Here you find 11 point defects in crystals that contain boron with their change in volume per atom, maximum gap near the Fermi level and distance to the site's neighbours, all calculated with PBEsol using VASP 6.6.1.

| crystal | crystal structure | defect | change in volume (%) | max. gap near the Fermi level (eV) | mean distance to neighbours (Å) |
|---|---|---|---|---|---|
| B3AsP2 | Pmm2 | Ge-doped, cell of 24 atoms | 4.682 | 0.67 | 2.272 |
| Al3GaB2N6 | Cm | Pb-doped, cell of 36 atoms | 4.091 | 1.83 | 2.192 |
| Al2B3N5 | R3m | Pb-doped, cell of 40 atoms | 3.421 | 1.15 | 2.129 |
| BP | zinc blende | Hg-doped, cell of 54 atoms | 3.317 | 0.42 | 2.308 |
| FeBO3 | R-3c | In-doped, cell of 40 atoms | 2.796 | 0.62 | 2.138 |
| Al5BN6 | R3 | Pb-doped, cell of 48 atoms | 2.692 | 1.78 | 2.261 |
| Al3BAs2P2 | P3m1 | Zn-doped, cell of 32 atoms | 2.420 | 0.32 | 2.296 |
| Al2BAs3 | P3m1 | Te-doped, cell of 24 atoms | 2.123 | 0.40 | 2.295 |
| AlBAs2 | I2_12_12_1 | Te-doped, cell of 32 atoms | 1.214 | 0.60 | 2.333 |
| BN | wurtzite | 4.17% C | 0.599 | 4.57 | 1.577 |
| B6AsP5 | Cm | C-doped, cell of 36 atoms | -2.724 | 0.98 | 1.699 |

The maximum gap near the Fermi level ranges from 0.32 eV for Zn-doped Al3BAs2P2 up to 4.57 eV for BN with 4.17% C. A larger distance to the site's neighbours tends to come with a smaller maximum gap near the Fermi level here, although the pattern is not strict. There are exceptions, such as Pb-doped Al3GaB2N6 and C-doped B6AsP5: Pb-doped Al3GaB2N6 has the larger distance to the site's neighbours (2.192 Å against 1.699 Å), yet its maximum gap near the Fermi level is larger (1.83 eV against 0.98 eV). The 4 crystals that contain nitrogen have a mean maximum gap near the Fermi level of 2.33 eV. For the others the mean is 0.57 eV.